Germanium vacancies: calculated maximum shift of a host atom, outward shift of the neighbours and defect formation energy

This table collects the calculated maximum shift of a host atom, outward shift of the neighbours and defect formation energy of 8 germanium vacancies. SevenNet 0.13.0 serves for all calculations, which use SevenNet-l3i5.

| crystal | crystal structure | defect | max. shift of a host atom (Å) | mean outward shift of neighbours (Å) | defect formation energy (eV) |
|---|---|---|---|---|---|
| SiGeO4 | Cmmm | Ge vacancy, cell of 23 atoms | 0.112 | 0.1 | 10.9 |
| SiGe5N8 | I-4 | Ge vacancy (site 1 of 2), cell of 27 atoms | 0.125 | 0.1 | 8.1 |
| Si3Ge | P3m1 | Ge vacancy (site 1 of 3), cell of 47 atoms | 0.301 | -0.3 | 2.5 |
| Si11Ge | P-4m2 | Ge vacancy, cell of 47 atoms | 0.290 | -0.3 | 2.4 |
| Si3Ge11 | Cm | Ge vacancy (site 1 of 11), cell of 41 atoms | 0.397 | -0.4 | 2.1 |
| GaAuGeTe4 | I-4 | Ge vacancy, cell of 34 atoms | 0.534 | -0.5 | 1.3 |
| Si3Ge2Sn | Imm2 | Ge vacancy (next to 2 Ge and 2 Sn), cell of 29 atoms | 0.446 | -0.4 | 1.1 |
| Si3Ge2C | P3m1 | Ge vacancy (site 1 of 4), cell of 35 atoms | 0.466 | -0.4 | 0.3 |

The maximum shift of a host atom and the defect formation energy run in opposite directions: where the maximum shift of a host atom is larger, the defect formation energy is usually lower. The Ge vacancy in Si3Ge and the Ge vacancy in Si11Ge illustrate a departure: the maximum shift of a host atom is 0.301 Å for the Ge vacancy in Si3Ge and 0.290 Å for the Ge vacancy in Si11Ge, but the defect formation energy of the Ge vacancy in Si3Ge (2.5 eV) is higher than that of the Ge vacancy in Si11Ge (2.4 eV). The highest defect formation energy belongs to the Ge vacancy in SiGeO4 (10.9 eV) and the lowest defect formation energy to the Ge vacancy in Si3Ge2C (0.3 eV). We consider only neutral defects, and their energies use the pure elements as reference for added or removed atoms.